**Table of minimum direct gaps, crystals that contain arsenic**

This table holds calculated minimum direct gaps for 20 crystals that contain arsenic. The calculations used PBEsol as implemented in FLEUR MaX-R8.1. The column of mean atomic mass comes from the chemical formula alone. The results do not establish that every crystal can be made. Some of them exist only on paper.

```
crystal                mean atomic mass (u)  minimum direct gap (eV)
HgAs2O6 (P-31m)                        49.6                    1.428
Al2SbAs (R3m)                          62.7                    0.413
Al3As2P (P3m1)                         43.6                    2.097
AuAsO2 (R-3m)                          76.0                    1.605
CaCd2As2 (P-3m1)                       82.9                    0.258
AlGaAsP (P3m1)                         50.7                    1.159
Al2Ga3As2P3 (Imm2)                     50.6                    1.360
Tl3AsS3 (R3m)                         112.0                    0.716
CsLu2AsC (P4mm)                       114.0                    0.657
LiMgAs (half-Heusler)                  35.4                    1.655
Al2InAsP2 (I-4m2)                      50.9                    1.675
Al2Ga2AsP3 (Amm2)                      45.2                    1.320
BaCa2As2 (P-3m1)                       73.5                    1.415
Ga4InAs5 (I-4)                         76.8                    0.215
Al2SbAs (P3m1)                         62.7                    0.279
BaCaAsI (Pmm2)                         94.8                    0.936
AlGa3AsP3 (Cm)                         50.5                    1.471
BAsO4 (I-4)                            25.0                    4.867
B4AsP3 (I-42m)                         26.4                    1.256
KSr2AsI2 (P-6m2)                       90.5                    0.969
```

A higher mean atomic mass mostly goes with a smaller minimum direct gap in this table. Al2InAsP2 runs against this: its mean atomic mass is higher than that of B4AsP3 (50.9 u against 26.4 u), yet its minimum direct gap is larger (1.675 eV against 1.256 eV). The same holds for AuAsO2 against AlGaAsP: mean atomic mass 76.0 u against 50.7 u, hence higher for AuAsO2, while the minimum direct gap of AuAsO2 (1.605 eV) is larger than the 1.159 eV of AlGaAsP.